For 17 crystals of two elements, the density and volume per atom listed here were obtained from calculations with BLYP+D3, carried out in VASP 6.6.1.

```
crystal    structure  density (g/cm³)  volume per atom (Å³)
ScF3       ReO3 type              2.5                 16.87
TiS3          P2_1/m              3.1                 19.39
SiC           P6_3mc              3.1                 10.58
MgO2            Pa-3              3.2                  9.75
TiO2        I4_1/amd              3.8                 11.62
MgTe        wurtzite              3.8                 33.06
ZnS         wurtzite              4.1                 19.81
BaS        rock salt              4.2                 33.74
SnS2       CdI2 type              4.2                 24.07
BaO2          I4/mmm              5.4                 17.51
ZrO2        P4_2/nmc              5.9                 11.61
TlF             Fmmm              6.7                 27.88
TaS2       CdI2 type              6.8                 20.06
CdO        rock salt              7.6                 14.02
HfSi2           Cmcm              7.9                 16.37
PtS2       CdI2 type              8.1                 17.68
Au2Pb    cubic Laves             14.3                 23.24
```

The values of the volume per atom and those of the density vary independently of one another, as far as this table shows. Density is obtained as the mean atomic mass over the volume per atom. If the mass is given in u and the volume in Å³, the quotient is multiplied by 1.6605 to yield g/cm³. The largest volume per atom in the table belongs to BaS (33.74 Å³). The smallest is that of MgO2 (9.75 Å³). Averaged over the 5 crystals that contain oxygen, the volume per atom amounts to 12.90 Å³. For the others, the average is 21.90 Å³.